Crystals that contain hafnium: computed densities of states near the Fermi level

The table below lists the densities of states near the Fermi level of 20 crystals that contain hafnium, calculated with LDA in SIESTA. All structures were relaxed with PBE before these calculations were carried out. The mean atomic mass in the table is not a result of the calculations but follows directly from the formula.

```
crystal	mean atomic mass (u)	DOS within 0.2 eV of the Fermi level (states/eV per atom)
Hf3Nb4 (Fmm2)	129.58	1.532
Hf4CN (Cmmm)	123.33	0.495
Hf4P3C (Pmmm)	102.36	0.371
Hf4CO3 (Pmmm)	96.75	0.417
ZrHf3N4 (R-3m)	85.34	0.287
Hf2CoRu3Si4 (C222)	83.15	0.458
ZrHfWN3 (Imm2)	82.60	0.289
Hf2NbCN2 (Imm2)	81.65	0.320
HfTi3 (P4/mmm)	80.52	1.808
HfWS5 (I4mm)	74.66	0.496
ZrHfN2 (P4/mmm)	74.43	0.302
Hf2TiCN2 (Imm2)	74.15	0.321
HfCrAlC (P6_3mc)	67.37	0.683
CaHfPN (R3m)	65.89	0.165
HfNbSi4 (F222)	63.96	0.229
ZrHfSi4 (F222)	63.68	0.328
ZrHf2Ti2N5 (Imm2)	61.40	0.389
HfNbO4 (Cmmm)	55.90	0.503
HfNbO4 (P-4m2)	55.90	0.651
HfV2MoN4 (P2/m)	54.04	0.421
```

No consistent tendency linking mean atomic mass to density of states near the Fermi level can be made out from these data. The lowest density of states near the Fermi level is obtained for CaHfPN (0.165 states/eV per atom) and the highest density of states near the Fermi level for HfTi3 (1.808 states/eV per atom).